Calculations with revPBE, run in GPAW 26.7.0, provide the electron affinity, ionisation energy and mean nearest-neighbour distance of the 11 sheets that contain selenium in the table below.

```
crystal    electron affinity (eV)  ionisation energy (eV)  mean nearest-neighbour distance (Å)
Sc2Te2Se                    4.785                   5.303                               2.8589
WMoSe4                      3.720                   5.130                               2.5522
MoSe2                       3.857                   5.243                               2.5507
ZnAl2Se4                    3.668                   4.723                               2.4306
NbBiSe2S2                   5.111                   5.684                               2.5290
WSe2                        3.513                   5.009                               2.5568
Bi2Te2Se                    4.551                   5.436                               3.0923
PtSe2                       4.286                   5.650                               2.5405
SnSe                        3.282                   4.398                               2.7363
HfSe2                       4.827                   5.568                               2.7030
ZrSe2                       5.019                   5.600                               2.7157
```

The smallest electron affinity belongs to SnSe (3.282 eV), the largest electron affinity to NbBiSe2S2 (5.111 eV). As a rule, the ionisation energy is higher where the electron affinity is larger. Sc2Te2Se runs against this tendency: its electron affinity is larger than that of PtSe2 (4.785 eV against 4.286 eV), yet its ionisation energy is lower (5.303 eV against 5.650 eV).